This memo collects calculated outward shift of the neighbours and maximum shift of a host atom for 10 point defects in crystals that contain silicon. The calculations were run with PET-OMat-S in UPET 0.3.1.

<table>
<tr><th>crystal</th><th>crystal structure</th><th>defect</th><th>mean outward shift of neighbours (Å)</th><th>max. shift of a host atom (Å)</th></tr>
<tr><td>Si3Ge4Sn</td><td>P3m1</td><td>Si-on-Ge antisite (site 5 of 8), cell of 48 atoms</td><td>0.0</td><td>0.05</td></tr>
<tr><td>W2MoSi6</td><td>C222</td><td>Si-on-Mo antisite, cell of 36 atoms</td><td>0.0</td><td>0.06</td></tr>
<tr><td>NiSi2</td><td>I4/mmm</td><td>Si vacancy, −0.75% biaxial strain in the (001) plane, cell of 23 atoms</td><td>0.0</td><td>0.07</td></tr>
<tr><td>Si2GeSn3N8</td><td>Pm</td><td>Ge-on-Si antisite (site 2 of 2), cell of 28 atoms</td><td>0.1</td><td>0.11</td></tr>
<tr><td>Ti3TaSi4</td><td>Pmmm</td><td>Ti vacancy (site 3 of 3), cell of 31 atoms</td><td>−0.1</td><td>0.12</td></tr>
<tr><td>HfPdSi</td><td>Pnma</td><td>Pd vacancy, cell of 23 atoms</td><td>0.0</td><td>0.14</td></tr>
<tr><td>La2NiSi3</td><td>P-6m2</td><td>Ni vacancy, cell of 23 atoms</td><td>0.2</td><td>0.17</td></tr>
<tr><td>Ti4Ni3PtSi4</td><td>Pm</td><td>Ni vacancy (site 1 of 3), cell of 23 atoms</td><td>−0.2</td><td>0.20</td></tr>
<tr><td>Si9Ge</td><td>R3m</td><td>Si vacancy (site 5 of 9), cell of 39 atoms</td><td>−0.1</td><td>0.47</td></tr>
<tr><td>WSiC2</td><td>P6_3mc</td><td>Si-on-C antisite (4-fold site), cell of 32 atoms</td><td>0.4</td><td>0.66</td></tr>
</table>

No consistent pattern links the outward shift of the neighbours to the maximum shift of a host atom here.